**Calculated maximum atomic spin moment and maximum gap near the Fermi level of point defects in crystals that contain gallium**

Here we have calculated the maximum atomic spin moment and maximum gap near the Fermi level for 17 point defects in crystals that contain gallium, using HSE06 as the method and the unnamed code as the program, and collected the results in a table. The geometry of each crystal was taken from a previous relaxation, which used r2SCAN as its method.

| crystal | crystal structure | defect | max. spin moment of an atom (μB) | max. gap near the Fermi level (eV) |
|---|---|---|---|---|
| CaGa2O4 | spinel | Na-doped, cell of 28 atoms | 0.246 | 3.580 |
| AlGa3O6 | R3 | Hg-doped, cell of 40 atoms | 0.183 | 3.454 |
| ScGaSiGeO7 | P1 | B-doped, cell of 44 atoms | 0.497 | 3.367 |
| AlGaB4N6 | Cm | Sn-doped, cell of 72 atoms | 0.187 | 3.204 |
| ScGaO3 | Cm | Hg-doped, cell of 30 atoms | 0.235 | 3.012 |
| Al2GaInO6 | R3 | In vacancy, cell of 39 atoms | 0.666 | 2.865 |
| Sc2GaInO6 | R3 | Sc vacancy (site 1 of 2), cell of 39 atoms | 0.726 | 2.760 |
| AlGa2InO6 | R3 | Hg-doped, cell of 40 atoms | 0.191 | 2.657 |
| Ga2SeS2 | I4_1md | Hg-doped, cell of 30 atoms | 0.379 | 2.657 |
| ScZn3GaO6 | R3m | Zn vacancy (site 3 of 3), cell of 32 atoms | 0.672 | 2.256 |
| Al2Ga2SnO8 | C2/m | Ga vacancy, cell of 38 atoms | 0.825 | 2.098 |
| InGaZnO4 | R3m | Au-doped, cell of 28 atoms | 0.951 | 1.827 |
| Zn3Ga2Se6 | R3 | Ga vacancy (site 1 of 2), cell of 43 atoms | 0.466 | 1.645 |
| Ga2S3 | Cc | Pb-doped, cell of 30 atoms | 0.252 | 1.384 |
| GaInS2 | – | 11.1% Ge, sheet | 0.159 | 1.278 |
| Sc3Al2GaN6 | R3 | Sc vacancy, cell of 23 atoms | 0.615 | 1.203 |
| GaP | wurtzite | 4.17% Se | 0.207 | 0.601 |

Reading down the column, we find that the maximum gap near the Fermi level is largest for Na-doped CaGa2O4, at 3.580 eV, and smallest for GaP with 4.17% Se, at 0.601 eV. Sorting the table by maximum atomic spin moment leaves the values of maximum gap near the Fermi level in no recognisable order, so the two appear unrelated in this set. It can also help to split the table into groups. The 10 crystals that contain oxygen have a mean maximum gap near the Fermi level of 2.788 eV, while the rest have a mean of 1.710 eV.